### Results for crystals that contain iridium: electron mean free path at 300 K, density of states near the Fermi level and c-axis Drude plasma energy

This table summarises the electron mean free path at 300 K, density of states near the Fermi level and c-axis Drude plasma energy of 9 crystals that contain iridium. Each value comes from an r2SCAN calculation run in the unnamed code.

```
crystal,structure,electron mean free path at 300 K (nm),DOS within 0.2 eV of the Fermi level (states/eV per atom),c-axis Drude plasma energy (eV)
RhIr,R-3m,7.0,1.1,9.67
IrRu,P4/nmm,6.0,0.9,9.03
PtIr,WC type,2.4,1.7,7.17
IrW,P4/mmm,12.9,0.4,6.79
Pt3Ir,P4/mmm,4.4,1.5,6.39
TiIr3,I4/mmm,4.6,0.7,5.10
Ir3Mo,P-6m2,5.1,0.8,5.02
Al4CuIr,I422,6.7,0.3,4.96
Al3NiCuIr,P4mm,22.7,0.2,3.23
```

Sorting the table by density of states near the Fermi level shows the electron mean free path at 300 K generally decreasing, with some exceptions. For RhIr and TiIr3 the pattern is reversed: RhIr has the higher density of states near the Fermi level (1.1 states/eV per atom vs 0.7 states/eV per atom) but the longer electron mean free path at 300 K (7.0 nm vs 4.6 nm).